**Crystals of space group R3 compared by lattice parameter a, transverse speed of sound, Poisson's ratio and longitudinal speed of sound**

Here 11 crystals of space group R3 appear with their lattice parameter a, transverse speed of sound, Poisson's ratio and longitudinal speed of sound, each computed with SevenNet-l3i5+D3(BJ) using SevenNet.

| crystal | a (Å) | transverse speed of sound (km/s) | Poisson's ratio | longitudinal speed of sound (km/s) |
|---|---|---|---|---|
| Mg2TiSiO6 | 4.942 | 4.9 | 0.29 | 9.0 |
| Sc2GaInO6 | 5.318 | 3.6 | 0.33 | 7.2 |
| Y3AlO6 | 5.560 | 3.6 | 0.30 | 6.8 |
| ScGa2InO6 | 5.251 | 3.4 | 0.32 | 6.6 |
| Y2AlGa3In2O12 | 5.364 | 3.4 | 0.32 | 6.6 |
| Y2ScInO6 | 5.630 | 3.4 | 0.32 | 6.5 |
| AlIn3O6 | 5.362 | 3.3 | 0.31 | 6.4 |
| Co4SiGe3 | 6.434 | 2.8 | 0.34 | 5.8 |
| AlGaBi2O6 | 5.449 | 2.8 | 0.28 | 5.0 |
| Y3SbO6 | 5.887 | 2.7 | 0.32 | 5.3 |
| La5ScO9 | 6.661 | 2.2 | 0.35 | 4.5 |

La5ScO9 shows the lowest transverse speed of sound, 2.2 km/s, and Mg2TiSiO6 the highest, 4.9 km/s. The table shows a tendency for the transverse speed of sound to increase with the longitudinal speed of sound. Y3SbO6 breaks the pattern relative to AlGaBi2O6. Its longitudinal speed of sound is higher (5.3 km/s against 5.0 km/s), and still its transverse speed of sound is lower (2.7 km/s against 2.8 km/s).